For 9 films that contain nickel we have calculated the net spin moment per atom and work function with PBEsol, and the runs were done in VASP 6.6.1. The results are tabulated below.

```
crystal          crystal structure                    film  net moment per atom (μB)  work function (eV)
Fe5Ni(010)                    Cmmm                   7.8 Å                       2.2               4.953
MnFeNiPt(11-20)                R3m                   6.7 Å                       1.8               4.479
MnCoNi2(110)                 F-43m                   7.9 Å                       1.6               4.713
MnNi3(111)              Cu3Au type                   8.1 Å                       1.3               4.941
Ni4Pd(001)                    C2/m                   5.3 Å                       0.6               4.686
Ni3Cu2Ag(11-20)                  –  7 Å, Ag at the surface                       0.2               4.428
AlNi3(311)              Cu3Au type                   6.4 Å                       0.2               4.589
Ni4Ag3Au11(110)                  –  8 Å, Ni at the surface                       0.1               4.777
Ni2CuAg2(100)                    –  8 Å, Cu at the surface                       0.0               4.855
```

No obvious pattern links the work function of these crystals to their net spin moment per atom. With a work function of 4.953 eV, Fe5Ni(010) is very near MnNi3(111) at 4.941 eV. The net spin moment per atom is another matter: 2.2 μB against 1.3 μB.